## Films with (010) faces: maximum atomic spin moment and density of states near the Fermi level

The table lists maximum atomic spin moment and density of states near the Fermi level for 6 films with (010) faces, calculated with PBEsol in GPAW. The calculations use structures relaxed previously with PBE.

\begin{tabular}{lrrrr}
\hline
crystal & crystal structure & film & max. spin moment of an atom (μB) & DOS within 0.2 eV of the Fermi level (states/eV per atom) \\
\hline
Fe3Co(010) & Cmmm & 6.0 Å & 2.68 & 0.93 \\
Ti2CuSi(010) & – & 7 Å, Cu at the surface & 0.00 & 1.12 \\
FeB(010) & Pnma & 4.4 Å & 1.59 & 0.93 \\
TaVSe4(010) & Cmmm & 8.9 Å & 1.59 & 0.72 \\
FeCo(010) & – & 10 Å, Fe at the surface & 2.83 & 0.92 \\
Co2Rh(010) & Immm & 3.6 Å & 1.93 & 1.54 \\
\hline
\end{tabular}

No consistent trend links maximum atomic spin moment and density of states near the Fermi level in these data. The density of states near the Fermi level ranges from 0.72 states/eV per atom for TaVSe4(010) to 1.54 states/eV per atom for Co2Rh(010).